For 10 films with (110) faces, we calculated the ionisation energy, minimum direct gap and electron affinity with HSE06@PBE, using GPAW 26.7.0. The results are collected in the table below. All structures used here were relaxed beforehand with PBE.

| crystal | crystal structure | film | ionisation energy (eV) | minimum direct gap (eV) | electron affinity (eV) |
|---|---|---|---|---|---|
| Ga3SbP2(110) | – | 12 Å, Sb at the surface | 4.43 | 1.2 | 3.6 |
| AlInSbAs(110) | P222_1 | 13.1 Å | 5.17 | 1.3 | 3.9 |
| ZnTe(110) | zinc blende | 15.3 Å | 5.66 | 2.3 | 3.4 |
| KCl(110) | CsCl type | 16.3 Å | 6.58 | 5.5 | 1.1 |
| AgGaS2(110) | I-42d | 8.2 Å | 6.80 | 2.7 | 4.1 |
| CsKF2(110) | P4/mmm | 5.8 Å | 6.86 | 6.2 | 0.7 |
| LiCl(110) | rock salt | 9.1 Å | 7.68 | 6.3 | 1.4 |
| BaPbCl4(110) | – | 10 Å, Pb at the surface | 7.80 | 5.0 | 3.0 |
| HfSiO4(110) | F-43m | 5.8 Å | 9.01 | 6.3 | 2.7 |
| GeO2(110) | rutile | 9.5 Å | 9.05 | 2.8 | 6.2 |

Crystals with a higher ionisation energy tend to have a larger minimum direct gap as well, although the trend is not strict. GeO2(110) runs against this trend. Its ionisation energy is higher than that of CsKF2(110) (9.05 eV against 6.86 eV), yet its minimum direct gap is smaller (2.8 eV against 6.2 eV). The 3 crystals that contain chlorine have a mean minimum direct gap of 5.6 eV, the others one of 3.3 eV.